For 10 crystals of space group P-3m1, the densities of states near the Fermi level were calculated with BLYP, using SIESTA, and are given in the following table. The geometries on which these values rest were obtained by relaxation with r2SCAN. Unlike the other columns, the mean atomic mass is obtained from the formula and not from calculation.

| crystal | mean atomic mass (u) | DOS within 0.2 eV of the Fermi level (states/eV per atom) |
|---|---|---|
| ZrTi2N3 | 38.2 | 0.38 |
| Ti2Nb4C3 | 55.9 | 0.87 |
| Zr2Nb4C3 | 65.6 | 0.82 |
| Mg2ZnTeSe2 | 66.6 | 0.09 |
| Ta2Nb4C3 | 85.5 | 0.34 |
| ZnCd2TeSe2 | 96.0 | 0.23 |
| MgAl2AgAu2 | 96.7 | 0.25 |
| ZnHg2TeSe2 | 125.4 | 0.40 |
| ZnPb2TeSe2 | 127.6 | 0.02 |
| PdIr5 | 177.9 | 1.03 |

With respect to the density of states near the Fermi level, the extremes are PdIr5 at 1.03 states/eV per atom and ZnPb2TeSe2 at 0.02 states/eV per atom. No systematic dependence of the mean atomic mass on the density of states near the Fermi level can be discerned among the crystals listed. A mean density of states near the Fermi level of 0.18 states/eV per atom is found for the 4 crystals that contain selenium, and one of 0.61 states/eV per atom for the rest.